Below are shear modulus, elastic constant C11 and bulk modulus for 10 crystals of space group R3m. The values were computed with SevenNet-0, using SevenNet.

```
crystal,shear modulus (GPa),C11 (GPa),bulk modulus (GPa)
CrAgTeSe,8.29,70.92,54.50
MgSnAs2,12.74,63.85,39.49
Mg2Cd3SeS4,13.60,71.15,49.82
MgInAsSe,17.80,67.29,41.16
Ga3InSb2P2,18.97,75.57,46.78
HfTiC2,31.41,215.51,166.86
LaErAsP,35.06,118.25,73.96
Al2PN,35.56,108.05,84.83
Hf5AlSiC3,71.04,247.70,159.77
Hf3TiC3N,131.55,433.44,254.85
```

Elastic constant C11 and bulk modulus tend to rise together: where elastic constant C11 is higher, bulk modulus is mostly higher. Compare Ga3InSb2P2 and CrAgTeSe: elastic constant C11 75.57 GPa against 70.92 GPa, bulk modulus 46.78 GPa against 54.50 GPa. Here the higher elastic constant C11 comes with a bulk modulus that is lower.